# Calculated minimum direct gap, electron affinity and ionisation energy for films that contain germanium

The table lists the minimum direct gap, electron affinity and ionisation energy of 6 films that contain germanium, calculated with rVV10 in VASP. The calculations used structures previously relaxed with PBE.

| crystal | crystal structure | film | minimum direct gap (eV) | electron affinity (eV) | ionisation energy (eV) |
|---|---|---|---|---|---|
| Si2GeN4(010) | P2_1/m | 7.5 Å | 0.89 | 5.068 | 6.0 |
| SiGe(010) | Pmm2 | 5.9 Å, H-capped | 1.56 | 3.312 | 4.9 |
| NaGeN(11-20) | P6_3mc | 9.3 Å | 0.90 | 2.394 | 3.3 |
| Sc2GeTe3Se(010) | Imm2 | 8.8 Å | 0.74 | 4.214 | 4.7 |
| ZnGeN2(11-20) | R3m | 9.7 Å | 0.27 | 5.341 | 5.6 |
| Sc2GeTe2Se2(100) | Imm2 | 8.6 Å | 0.58 | 4.202 | 4.7 |

Across the table, electron affinity and minimum direct gap tend to run in opposite directions: crystals with a larger electron affinity mostly have a smaller minimum direct gap. Si2GeN4(010) and Sc2GeTe2Se2(100) run counter to this trend. The electron affinity is 5.068 eV for Si2GeN4(010) and 4.202 eV for Sc2GeTe2Se2(100), whereas the minimum direct gap is 0.89 eV and 0.58 eV, so that the minimum direct gap of Si2GeN4(010) is larger despite its larger electron affinity.